## Films with (001) faces: work function, mean nearest-neighbour distance and surface energy

The table below lists the work function, mean nearest-neighbour distance and surface energy of 19 films with (001) faces, calculated with LDA in VASP 6.6.1.

```
crystal          crystal structure    film  work function (eV)  mean nearest-neighbour distance (Å)  surface energy (J/m²)
Sr2CuO4(001)                I4/mmm  12.1 Å               4.111                                2.062                    0.7
GdSb(001)                rock salt  15.3 Å               4.323                                3.031                    0.7
W(001)                         bcc   7.9 Å               4.442                                2.647                    4.4
WMo2Si6(001)                  C222  13.1 Å               4.471                                2.496                    2.3
HfC(001)                 rock salt  11.4 Å               4.490                                2.246                    2.1
Ag(001)                        fcc  16.0 Å               4.671                                2.816                    1.3
AlRu(001)                    P2_13   9.5 Å               4.771                                2.464                    2.5
Cu(001)                        fcc   8.9 Å               4.814                                2.460                    2.0
Ag2PdSn(001)                  Pmmn  10.3 Å               4.854                                2.772                    1.1
NiCu(001)                     C2/m  16.8 Å               4.987                                2.409                    2.4
Co2NiSi6(001)                 Immm  22.5 Å               5.157                                2.281                    2.0
PdAs2(001)                    C2/c   5.3 Å               5.204                                2.403                    1.3
PdSe2(001)                    Pa-3   6.1 Å               5.212                                2.456                    0.4
Ru(001)                        fcc  13.1 Å               5.265                                2.600                    3.6
Co3Ni2Si10(001)               C2/m   8.0 Å               5.293                                2.274                    2.2
Co2C(001)                     Pnnm   4.2 Å               5.443                                1.813                    3.5
PtMo(001)                     Pmma  14.7 Å               5.445                                2.686                    2.6
SeS(001)                    P4/mmm  16.5 Å               5.704                                2.594                    0.3
CuS(001)                      Cmcm   5.3 Å               5.762                                2.213                    0.5
```

No clear trend linked the mean nearest-neighbour distance to the work function in this set of crystals. GdSb(001) came out with the largest mean nearest-neighbour distance, 3.031 Å, while Co2C(001) had the smallest mean nearest-neighbour distance, 1.813 Å. A similar mean nearest-neighbour distance did not mean a similar work function: W(001) had 2.647 Å and 4.442 eV, PtMo(001) had 2.686 Å and 5.445 eV.